**A data brief on crystals that contain tungsten: mean nearest-neighbour distance and formation energy**

We calculated the mean nearest-neighbour distance and formation energy of 15 crystals that contain tungsten with r2SCAN, using VASP. The results are summarized in the table.

| crystal | structure | mean nearest-neighbour distance (Å) | formation energy (eV/atom) |
|---|---|---|---|
| TiWSi | P3m1 | 2.55 | 0.07 |
| Ta3VW2N6 | Pmm2 | 2.18 | -0.99 |
| CrWO6 | P4/nmm | 1.75 | -1.76 |
| RuWO5 | Amm2 | 1.88 | -1.71 |
| WSO2 | Cmmm | 2.01 | -1.30 |
| RhW | P4/mmm | 2.73 | -0.15 |
| W2C | Pbcn | 2.10 | -0.03 |
| TaWMo2Si4Ge4 | Imm2 | 2.65 | -0.19 |
| TiWO4 | Pc | 2.00 | -2.57 |
| W4Si7Ge | Imm2 | 2.58 | -0.24 |
| Hf3W2C5 | I-4m2 | 2.08 | -0.17 |
| TiW2N3 | P-6m2 | 2.16 | -0.83 |
| Zr3WSi2Ge2 | Pm | 2.58 | -0.55 |
| WMoN2 | Pmm2 | 2.17 | -0.33 |
| W5Te8 | C2/m | 2.68 | 0.11 |

The formation energy ranges from -2.57 eV/atom for TiWO4 to 0.11 eV/atom for W5Te8. Crystals with a larger mean nearest-neighbour distance tend to have a higher formation energy as well. For Zr3WSi2Ge2 and W2C, the relation is reversed. The mean nearest-neighbour distance of Zr3WSi2Ge2 is larger (2.58 Å against 2.10 Å), but its formation energy is lower (-0.55 eV/atom against -0.03 eV/atom). A similar mean nearest-neighbour distance does not mean a similar formation energy. For WSO2 and TiWO4, the mean nearest-neighbour distance is 2.01 Å and 2.00 Å, while the formation energy is -1.30 eV/atom and -2.57 eV/atom. The mean formation energy is -1.83 eV/atom among the 4 crystals that contain oxygen and -0.30 eV/atom among those that do not.